# The volume per atom and formation energy of crystals of space group P6_3/mmc compared

Here we look at 8 crystals of space group P6_3/mmc. Their volume per atom and formation energy, given in the table, come from calculations with PET-OMat-S carried out in UPET 0.3.1.

```
crystal,volume per atom (Å³),formation energy (eV/atom)
TaCo2,12.6,-0.2218
Zr2InC,18.5,-0.7448
NbCo3,12.1,-0.1701
NbCo2,12.7,-0.1470
ZrN,14.2,-1.6652
ZrMn2,14.4,-0.2411
CsMgI3,43.6,-1.4036
Ti3Sb,17.9,-0.3513
```

If we order the crystals by formation energy, the volume per atom mostly decreases along the list, so a higher formation energy tends to come with a smaller volume per atom. One exception is Zr2InC compared with ZrN. Its formation energy of -0.7448 eV/atom exceeds the -1.6652 eV/atom of ZrN, while its volume per atom of 18.5 Å³ is larger than the 14.2 Å³ of ZrN.